Collected here are the effective electron mass and density of 7 crystals of space group C2/m that contain oxygen. None of the values is taken from experiment, since each was obtained in a PBEsol calculation with CP2K 2026.2.

| crystal | electron mass (mₑ) | density (g/cm³) |
|---|---|---|
| Lu4HfSe4O4 | 0.30 | 8.8 |
| Hf2SiGeO8 | 0.38 | 7.7 |
| Zr2SiGeO8 | 0.39 | 5.2 |
| Ba2TaBiO6 | 0.46 | 8.0 |
| Sr2SO5 | 0.48 | 3.8 |
| Ti2SiGeO8 | 0.59 | 4.7 |
| Ba2Cu2O3 | 0.79 | 5.0 |

At the upper end of the effective electron mass values stands Ba2Cu2O3 with 0.79 mₑ, and at the lower end stands Lu4HfSe4O4 with 0.30 mₑ. On the whole, the density is lower where the effective electron mass is larger, even if not every pair of crystals follows this pattern. One pair that departs from this trend is Ba2Cu2O3 and Sr2SO5. Although the effective electron mass of Ba2Cu2O3 is larger (0.79 mₑ compared with 0.48 mₑ), its density of 5.0 g/cm³ is higher than the 3.8 g/cm³ found for Sr2SO5. The effective electron mass decreases steadily along Ti2SiGeO8 0.59 mₑ, Zr2SiGeO8 0.39 mₑ, Hf2SiGeO8 0.38 mₑ, a series in which one element descends through its group while the rest of the formula is kept.